For 8 crystals that contain magnesium, the effective hole mass, effective electron mass and minimum direct gap were calculated with LDA, using VASP 6.6.1. The values are collected below. All structures used here come from an earlier relaxation with r2SCAN. The mean atomic mass is read off the formula, so it does not depend on the calculations. Whether every crystal listed here can actually be made is not something these calculations tell us. Some are known only on paper.

\begin{tabular}{lrrrr}
\hline
crystal & hole mass (mₑ) & electron mass (mₑ) & minimum direct gap (eV) & mean atomic mass (u) \\
\hline
MgZn2Te2Se (Cm) & 0.27 & 0.110 & 0.795 & 81.5 \\
MgZn4O5 (I-4m2) & 0.63 & 0.190 & 1.038 & 36.6 \\
MgCdSeS (Pmm2) & 0.37 & 0.154 & 1.424 & 61.9 \\
CaMgC4 (Cmmm) & 1.35 & 0.472 & 2.596 & 18.7 \\
MgIn4HgS8 (F-43m) & 1.14 & 0.084 & 0.845 & 67.2 \\
Mg2SiGeO6 (R3) & 2.12 & 0.409 & 4.965 & 24.5 \\
MgInAsSe (R3m) & 0.11 & 0.047 & 0.429 & 73.3 \\
CaMg2ZnCd2Se6 (Cm) & 0.42 & 0.135 & 1.299 & 71.1 \\
\hline
\end{tabular}

No crystal here has a minimum direct gap above that of Mg2SiGeO6, which is 4.965 eV, and none has one below that of MgInAsSe, which is 0.429 eV. Crystals with a larger minimum direct gap mostly have a larger effective electron mass as well, though not in every case. One case against the tendency: MgCdSeS has a minimum direct gap of 1.424 eV and MgZn4O5 one of 1.038 eV, but the effective electron mass of MgCdSeS (0.154 mₑ) is smaller than that of MgZn4O5 (0.190 mₑ). Averaged over the 4 crystals that contain selenium, the minimum direct gap is 0.987 eV. Over the rest it is 2.361 eV.